## Minimum direct gaps in crystals that contain tin, calculated values

The minimum direct gaps shown for these 14 crystals that contain tin come from LDA calculations run in GPAW 26.7.0 with local orbitals. The crystal structures were relaxed with PBE+D3(BJ) beforehand. No calculation is needed for the mean atomic mass, which the formula fixes.

```
crystal            minimum direct gap (eV)  mean atomic mass (u)
TiSn3S8 (P-3m1)                      0.509                  55.0
SnSe2 (CdI2 type)                    0.592                  92.2
Sn2Se3S (P3m1)                       0.737                  84.4
ZrHfSn2S8 (P3m1)                     1.457                  63.6
SnSeS (P3m1)                         0.955                  76.6
SnPb3O4 (Pm)                         1.488                 100.5
Ge2SnSe3S3 (P31m)                    0.643                  66.3
PtSnS4 (P2/m)                        0.958                  73.7
SnBr2F2 (Cmmm)                       0.927                  63.3
MgCdSn2O4 (Pm)                       1.105                  54.8
PtSnSe2S2 (Pm)                       0.459                  89.3
PtSnS4 (P3m1)                        1.347                  73.7
PtSnSe2S2 (P2/m)                     0.470                  89.3
SnSeS (P-3m1)                        0.906                  76.6
```

The minimum direct gap ranges from 0.459 eV for PtSnSe2S2 (Pm) to 1.488 eV for SnPb3O4. Sorting the table by minimum direct gap leaves the mean atomic mass without a clear pattern. Averaged over the 7 crystals that contain selenium, the minimum direct gap is 0.680 eV, against 1.113 eV for the rest.